For 18 lithium-doped crystals, the distance to the site's neighbours, change in volume per atom and substitution energy were calculated with PBEsol in the unnamed code and are given below.

| crystal | crystal structure | defect | mean distance to neighbours (Å) | change in volume (%) | substitution energy (eV) |
|---|---|---|---|---|---|
| GeNi2O4 | spinel | Li-doped, cell of 28 atoms | 2.053 | -1.5 | -2.674 |
| CuInS2 | I-42d | Li-doped, cell of 32 atoms | 2.377 | 0.7 | -1.705 |
| Cu2ZnSnSe4 | I-4 | Li-doped, cell of 32 atoms | 2.468 | 0.7 | -1.621 |
| IrO2 | P4_2/mnm | Li-doped, cell of 24 atoms | 2.004 | -1.0 | -1.506 |
| Ni4CuAuSn2 | R-3m | Li-doped, cell of 32 atoms | 2.803 | 0.4 | -0.630 |
| CuAuSn2 | P3m1 | Li-doped, cell of 36 atoms | 2.707 | 0.3 | -0.362 |
| Pb5Te3Se2 | R-3m | Li-doped, cell of 30 atoms | 2.974 | -2.1 | -0.336 |
| Mg3Ni3As4 | P-43m | Li-doped, cell of 30 atoms | 2.730 | -0.8 | -0.151 |
| MgAl2Cu | Cmcm | Li-doped, cell of 48 atoms | 2.964 | -0.2 | -0.012 |
| Mg2Zn2SiGeS8 | C2/m | Li-doped, cell of 28 atoms | 2.485 | -0.4 | -0.011 |
| Bi2SeO2 | I4/mmm | Li-doped, cell of 25 atoms | 2.050 | -0.5 | 0.356 |
| Mg3Zn3SeS5 | P3m1 | Li-doped, cell of 36 atoms | 2.450 | -0.1 | 0.406 |
| Mg4Pd3 | R-3 | Li-doped, cell of 28 atoms | 2.981 | 1.1 | 1.071 |
| Ba3Al3Ga2 | P6_3/mmc | Li-doped, cell of 32 atoms | 2.710 | 0.8 | 1.236 |
| Ca3As2P | P-62m | Li-doped, cell of 36 atoms | 2.931 | -0.8 | 1.803 |
| Mg2Zn3CdO6 | Cm | Li-doped, cell of 36 atoms | 1.973 | -1.0 | 3.168 |
| SiC | P3m1 | Li-doped, cell of 70 atoms | 2.083 | 0.6 | 5.776 |
| PbTiO3 | P4mm | Li-doped, cell of 30 atoms | 2.112 | -0.3 | 7.850 |

Change in volume per atom and substitution energy show no consistent trend with respect to each other here. Of all entries, the substitution energy is highest for Li-doped PbTiO3, at 7.850 eV, and lowest for Li-doped GeNi2O4, at -2.674 eV. All defects are neutral. Energies refer to exchange of atoms with the pure elements.